The table holds calculated formation energy and mean nearest-neighbour distance of 8 crystals that contain strontium. Method: SevenNet-l3i5. Program: SevenNet.

| crystal | structure | formation energy (eV/atom) | mean nearest-neighbour distance (Å) |
|---|---|---|---|
| SrAlGe | P-6m2 | −0.477 | 2.82 |
| Sr3Si2Sb4 | C2/c | −0.591 | 2.80 |
| SrScSi4 | I-4m2 | −0.286 | 2.59 |
| Sr2ZrHfN4 | C2/m | −1.379 | 2.36 |
| Sr2HfPbO6 | P4/m | −2.534 | 2.20 |
| Sr2ZrHfO6 | Pmna | −3.317 | 2.18 |
| Sr3NbGaO7 | I4mm | −2.638 | 2.11 |
| Sr3CaSc2Ru2O12 | R3 | −2.460 | 2.09 |

The formation energy is highest for SrScSi4 (−0.286 eV/atom) and lowest for Sr2ZrHfO6 (−3.317 eV/atom). Crystals with a larger mean nearest-neighbour distance mostly have a higher formation energy as well. Sr2ZrHfO6 does not follow this. Its mean nearest-neighbour distance is larger than that of Sr3CaSc2Ru2O12, 2.18 Å against 2.09 Å. Yet its formation energy is lower: −3.317 eV/atom against −2.460 eV/atom. The mean formation energy is −2.737 eV/atom for the 4 crystals that contain oxygen. It is −0.683 eV/atom for the rest.